**Calculated density, volume per atom and formation energy for crystals of space group P2/m**

The table below lists the density, volume per atom and formation energy of 14 crystals of space group P2/m, calculated with r2SCAN+D3(BJ) in VASP 6.6.1. Unlike the other columns, the mean atomic mass came directly from the composition.

```
crystal,density (g/cm³),volume per atom (Å³),mean atomic mass (u),formation energy (eV/atom)
Hf3TiS8,5.42,21.429,69.98,-1.805
Zr2TeSeS2,4.86,25.809,75.52,-1.574
ZrHfTi2Se8,5.85,23.589,83.10,-1.419
ZrSnS4,4.07,23.003,56.36,-1.158
HfTaTe2S2,7.62,24.646,113.13,-1.104
TaMoSe2S2,6.90,20.011,83.16,-0.983
TaPt2SnS8,6.43,20.350,78.86,-0.622
HfPtTe4,8.46,28.902,147.33,-0.590
HfSnTe4,6.93,32.272,134.60,-0.533
TaPt2SnSe8,7.91,23.133,110.13,-0.482
VPtTe4,8.12,25.790,126.07,-0.396
NbPtTe4,8.17,27.038,133.06,-0.325
GeSnSe4,5.71,24.569,84.54,-0.288
TaPtTe4,8.93,27.482,147.74,-0.286
```

In most cases, the crystals with the larger volume per atom also showed the higher mean atomic mass. Zr2TeSeS2 and TaPt2SnSe8 went against this trend. Zr2TeSeS2 had the larger volume per atom of the two (25.809 Å³ against 23.133 Å³), yet its mean atomic mass was lower: 75.52 u against 110.13 u. Another departure from the tendency was recorded for ZrSnS4 against TaMoSe2S2. Although ZrSnS4 had the larger volume per atom of the two (23.003 Å³ versus 20.011 Å³), its mean atomic mass was lower than that of TaMoSe2S2 (56.36 u versus 83.16 u). Averaged over the 7 crystals that contain tellurium, the volume per atom was 27.420 Å³. For the rest it was 22.298 Å³.